# Band gap, effective electron mass and effective hole mass for a set of crystals of four elements

We calculated the band gap, effective electron mass and effective hole mass for 9 crystals of four elements using PW91 in VASP, and the results are gathered in the table. The geometries used here come from an earlier relaxation with PBE, not with the method that produced the tabulated values.

| crystal | structure | band gap (eV) | electron mass (mₑ) | hole mass (mₑ) |
|---|---|---|---|---|
| Li2NbBiO6 | R-3 | 1.27 | 0.71 | 2.3 |
| Ba2ZrTiO6 | P4/mmm | 2.16 | 0.63 | 1.3 |
| LuYGa2O6 | P4/mmm | 2.87 | 0.50 | 0.8 |
| Hf2SiSnO8 | Pc | 2.82 | 0.46 | 2.1 |
| Hf2SiSnO8 | P-1 | 2.81 | 0.46 | 2.1 |
| Tl12Br8NF | P4/m | 1.04 | 0.37 | 0.5 |
| CsInSO | Pmm2 | 0.30 | 0.29 | 1.2 |
| Al2GaInN4 | P-4m2 | 1.64 | 0.20 | 0.5 |
| GePb4Te2Se3 | Cm | 0.47 | 0.18 | 0.2 |

By and large, the effective electron mass and the effective hole mass rise together here: where the effective electron mass is larger, the effective hole mass is usually larger too. The trend does not hold for Ba2ZrTiO6 compared with Hf2SiSnO8 (Pc). Although Ba2ZrTiO6 has the larger effective electron mass, 0.63 mₑ against 0.46 mₑ, its effective hole mass of 1.3 mₑ is smaller than the 2.1 mₑ of Hf2SiSnO8 (Pc). Averaged over the 6 crystals that contain oxygen, the effective hole mass is 1.6 mₑ, compared with 0.4 mₑ for the rest. The largest effective hole mass in the table belongs to Li2NbBiO6, at 2.3 mₑ. At the other end, GePb4Te2Se3 has the smallest effective hole mass, at 0.2 mₑ.

A word of caution: whether all of these crystals can be made is not something these calculations show. Some of them have never left the paper.